### Crystals of three elements: band gap, mean nearest-neighbour distance and density

What follows is a table of 11 crystals of three elements, each given with its band gap, mean nearest-neighbour distance and density. None of these figures was measured: they come from calculations with MS2, carried out in GPAW.

| crystal | structure | band gap (eV) | mean nearest-neighbour distance (Å) | density (g/cm³) |
|---|---|---|---|---|
| ScHF2 | P4/mmm | 3.8 | 1.98 | 2.20 |
| Al5GaAs6 | P31m | 1.7 | 2.46 | 3.94 |
| MgHgS2 | P-4m2 | 1.5 | 2.48 | 4.94 |
| TaFeSb | half-Heusler | 0.9 | 2.55 | 11.71 |
| CsK2Bi | Heusler | 0.7 | 3.81 | 4.09 |
| ScGaPd2 | Heusler | 0.0 | 2.74 | 8.62 |
| CeGa6Pd | P4/mmm | 0.0 | 2.59 | 7.56 |
| Ga2RhRu | Heusler | 0.0 | 2.59 | 10.64 |
| LiGa2Pd | Heusler | 0.0 | 2.63 | 7.46 |
| Zn2Cu3Pd | P-3m1 | 0.0 | 2.47 | 9.43 |
| TaPtSi | half-Heusler | 0.0 | 2.57 | 12.77 |

Of all the entries, TaPtSi shows the highest density and ScHF2 the lowest: 12.77 g/cm³ against 2.20 g/cm³. Broadly speaking, density and band gap move in opposite directions in this table. One departure from the rule concerns TaFeSb and LiGa2Pd. Although TaFeSb has the higher density (11.71 g/cm³, compared with 7.46 g/cm³), its band gap of 0.9 eV is larger than the 0.0 eV of LiGa2Pd.